This entry records density, density of states near the Fermi level and lattice parameter a for 10 crystals of space group R3m that contain molybdenum. None of the values are measured: each comes from an r2SCAN calculation in GPAW.

| crystal | density (g/cm³) | DOS within 0.2 eV of the Fermi level (states/eV per atom) | a (Å) |
|---|---|---|---|
| NbMoSiC | 6.984 | 0.829 | 3.124 |
| HfMoSiC | 9.146 | 0.300 | 3.236 |
| CrMoSiC | 6.677 | 0.784 | 2.918 |
| TaMoSiC | 9.728 | 0.766 | 3.101 |
| HfWMoC2 | 12.634 | 0.627 | 3.160 |
| HfMoCN | 11.196 | 0.378 | 3.158 |
| TaVMoC2 | 10.182 | 0.620 | 3.047 |
| ZrMoSiC | 6.498 | 0.308 | 3.263 |
| TiTaW5Mo | 16.026 | 0.549 | 4.505 |
| TiMoSiC | 5.857 | 0.738 | 3.070 |

By and large, the density of states near the Fermi level falls as the lattice parameter a rises. Crystals whose lattice parameter a is larger tend to have a density of states near the Fermi level that is lower. NbMoSiC goes against this: its lattice parameter a is larger than that of TaVMoC2 (3.124 Å against 3.047 Å), yet its density of states near the Fermi level is higher (0.829 states/eV per atom against 0.620 states/eV per atom). Although the lattice parameter a of TaMoSiC (3.101 Å) is close to that of HfMoCN (3.158 Å), the density of states near the Fermi level is quite different, 0.766 states/eV per atom for TaMoSiC and 0.378 states/eV per atom for HfMoCN. Of the crystals listed, 3 contain tantalum. Their mean lattice parameter a is 3.551 Å, whilst the others come to 3.133 Å.